A look at lattice parameter a and minimum direct gap across crystals of space group P4mm

So what's in the table: 13 crystals of space group P4mm, with lattice parameter a and minimum direct gap for each, worked out using vdW-DF-C09 in SIESTA.

```
crystal     a (Å)  minimum direct gap (eV)
MgTiO3     3.6856                      3.2
PbTiO3     3.9125                      1.8
BaTiO3     3.9748                      2.2
K2TaNbO6   3.9857                      2.1
MgPbO2     3.9943                      2.0
HfTiPb2O6  4.0201                      1.9
CdPbO2     4.1786                      0.8
Na2Mg2SbP  4.4617                      0.8
K2Mg2SbP   4.6007                      1.2
Rb2Mg2SbP  4.6586                      1.1
MgTiS3     4.6833                      0.9
Cs2Mg2SbP  4.6846                      1.1
MgTiSe3    4.9787                      0.5
```

Of all the crystals listed, MgTiO3 comes out with the largest minimum direct gap, 3.2 eV, while MgTiSe3 has the smallest, 0.5 eV. Crystals with a larger lattice parameter a mostly have a smaller minimum direct gap. One exception is Rb2Mg2SbP against CdPbO2: Rb2Mg2SbP has the larger lattice parameter a (4.6586 Å versus 4.1786 Å), but its minimum direct gap is larger, 1.1 eV versus 0.8 eV. The 7 crystals that contain oxygen have a mean minimum direct gap of 2.0 eV, the rest 0.9 eV.